Table of densities of states near the Fermi level for crystals of space group R3m

Below are the densities of states near the Fermi level of 10 crystals of space group R3m. They were calculated, not measured. The method was TPSS, and the program was VASP 6.6.1. Before these calculations, all structures were relaxed with rev-vdW-DF2. The mean atomic mass depends only on the formula. It is not an output of the calculations.

| crystal | mean atomic mass (u) | DOS within 0.2 eV of the Fermi level (states/eV per atom) |
|---|---|---|
| Ta2Si3Sn2C3 | 72.0 | 0.620 |
| Ti2Si3Sn2C3 | 45.3 | 0.464 |
| GePbSe3 | 103.3 | 0.451 |
| Zr2Si3Sn2C3 | 54.0 | 0.422 |
| GeBiSbS4 | 75.9 | 0.408 |
| Si3Sn2Pb2C3 | 77.2 | 0.309 |
| SnPbSe3 | 112.6 | 0.281 |
| GePb2C2 | 102.2 | 0.278 |
| Si2GeC2 | 30.6 | 0.243 |
| SiPbSe3 | 94.4 | 0.227 |

The mean atomic mass and the density of states near the Fermi level show no clear relation in this table. The mean atomic mass is almost equal for GePbSe3 and GePb2C2, at 103.3 u and 102.2 u. The density of states near the Fermi level is not. It is 0.451 states/eV per atom for GePbSe3 and 0.278 states/eV per atom for GePb2C2. The density of states near the Fermi level does not follow one direction in the series SiPbSe3 0.227 states/eV per atom, GePbSe3 0.451 states/eV per atom, SnPbSe3 0.281 states/eV per atom. Only one element is replaced, each time by the next one down its group.